## Calculated density and volume per atom of crystals of two elements

This section records the density and volume per atom calculated for 14 crystals of two elements. All values came from PBE+MBD calculations carried out in VASP.

```
crystal    structure  density (g/cm³)  volume per atom (Å³)
HgTe     zinc blende             7.60                  35.9
HgSe     zinc blende             7.73                  30.0
InAs     zinc blende             5.48                  28.8
WCl6             R-3             3.47                  27.1
AlCl       rock salt             1.93                  26.8
HgS      zinc blende             7.33                  26.4
BeTe     zinc blende             5.12                  22.1
ZnS         wurtzite             4.10                  19.7
ZnS      zinc blende             4.11                  19.7
PtS2       CdI2 type             7.70                  18.6
MgS        rock salt             2.77                  16.9
CdO        rock salt             8.01                  13.3
CoO          WC type             6.86                   9.1
BN       zinc blende             3.52                   5.8
```

The density ranged from 1.93 g/cm³ for AlCl to 8.01 g/cm³ for CdO. Knowing the density of a crystal in this table gave little indication of its volume per atom. The densities reported here were the mean atomic mass divided by the volume per atom, taken in u and Å³ respectively and multiplied by 1.6605 to give g/cm³. Along the series HgS 7.33 g/cm³, HgSe 7.73 g/cm³, HgTe 7.60 g/cm³, steps down the group did not all move the density in the same direction. The crystals HgTe and PtS2 had nearly the same density (7.60 g/cm³ and 7.70 g/cm³) but clearly different values of volume per atom (35.9 Å³ and 18.6 Å³).